Here we look at 13 sheets that contain antimony. Their energy above the bulk and minimum direct gap, given in the table, come from calculations with PBE+D3(BJ) carried out in the unnamed plane-wave code.

```
crystal               form  energy above the bulk (J/m²)  minimum direct gap (eV)
Bi3SbTe6          2 layers                          0.45                    0.543
BiSbTe3           3 layers                          0.47                    0.355
BiSb3Te4Se2       2 layers                          0.43                    0.477
BiSbSe3       single layer                          0.41                    1.087
MgSbSe3           3 layers                          0.37                    1.081
Sb2Se3        single layer                          0.54                    0.862
InBi2SbTe4S2      2 layers                          0.42                    0.726
Sb4Te3Se3         2 layers                          0.55                    0.424
ScSbTeSe2     single layer                          0.49                    0.610
ScSbTe3       single layer                          0.41                    0.841
BiSb3Te3Se3   single layer                          0.44                    1.023
Sb2S3             3 layers                          0.58                    1.310
Sb4Se3S3          2 layers                          0.32                    0.402
```

In this set of crystals, knowing the minimum direct gap tells us little about the energy above the bulk. Averaging the minimum direct gap over the 8 crystals that contain tellurium gives 0.625 eV, compared with 0.948 eV for the rest. The minimum direct gap is largest for Sb2S3, at 1.310 eV, and smallest for BiSbTe3, at 0.355 eV.